**How crystals of space group R32 compare in density and maximum zone-centre phonon frequency without LO shift**

For 17 crystals of space group R32, we calculated the density and maximum zone-centre phonon frequency without LO shift. The calculations used MACE-MPA-0 and were carried out in MACE 0.3.16. No calculation was needed for the mean atomic mass. The chemical formula fixes it.

| crystal | density (g/cm³) | max. phonon at Γ, no LO shift (cm⁻¹) | mean atomic mass (u) |
|---|---|---|---|
| CaTiAl2O6 | 3.984 | 785.9 | 24 |
| BaSc2TiO6 | 4.513 | 731.4 | 37 |
| SrTiAl2O6 | 4.557 | 797.4 | 29 |
| LaSc2AlO6 | 4.592 | 668.5 | 35 |
| YScAl2O6 | 4.698 | 748.9 | 28 |
| NdAl2BO6 | 5.029 | 876.6 | 31 |
| SrZrAl2O6 | 5.184 | 765.8 | 33 |
| AgP2HO6 | 5.295 | 1187.1 | 27 |
| LaAl2FeO6 | 5.452 | 721.7 | 34 |
| ScInO3 | 5.456 | 589.5 | 42 |
| CaZrGa2O6 | 5.482 | 698.2 | 37 |
| Sc2AlBiO6 | 5.526 | 690.3 | 42 |
| LaLuSc2O6 | 6.408 | 661.5 | 50 |
| SrHfAl2O6 | 6.576 | 776.2 | 42 |
| HfAl2PbO6 | 8.186 | 750.4 | 54 |
| Ba2Au3Bi3O8 | 9.455 | 399.1 | 101 |
| Ta2NbN3 | 12.603 | 527.4 | 83 |

Look down the table, and a pattern appears. A higher mean atomic mass generally goes with a lower maximum zone-centre phonon frequency without LO shift. Compare HfAl2PbO6 with LaSc2AlO6. The mean atomic mass is 54 u for HfAl2PbO6 and 35 u for LaSc2AlO6. The maximum zone-centre phonon frequency without LO shift is 750.4 cm⁻¹ for HfAl2PbO6 and 668.5 cm⁻¹ for LaSc2AlO6. So HfAl2PbO6 has the higher mean atomic mass but the higher maximum zone-centre phonon frequency without LO shift.